## Table of band gaps for crystals that contain sulfur

This table holds calculated band gaps for 8 crystals that contain sulfur. The method was r2SCAN+rVV10, run in VASP. Before these calculations, the structures had been relaxed with LDA. The mean atomic mass comes from the formula alone. No calculation is needed for it.

\begin{tabular}{lrr}
\hline
crystal & mean atomic mass (u) & band gap (eV) \\
\hline
Ta3MnS6 (P6\_3/mcm) & 79.01 & 0.00 \\
VTl2CS (P-6m2) & 100.75 & 0.00 \\
BaFe2S4 (I4/m) & 53.89 & 0.00 \\
ReMoC2S2 (P2/m) & 61.72 & 0.00 \\
Pb2SeS (P4/mmm) & 131.36 & 0.26 \\
Sr2ZrHfS4O2 (C2/m) & 60.52 & 1.21 \\
IrPS (Pmn2\_1) & 85.08 & 1.46 \\
Zn3Cd2Se2S3 (R3m) & 67.51 & 1.70 \\
\hline
\end{tabular}

No clear trend links the mean atomic mass to the band gap in these crystals.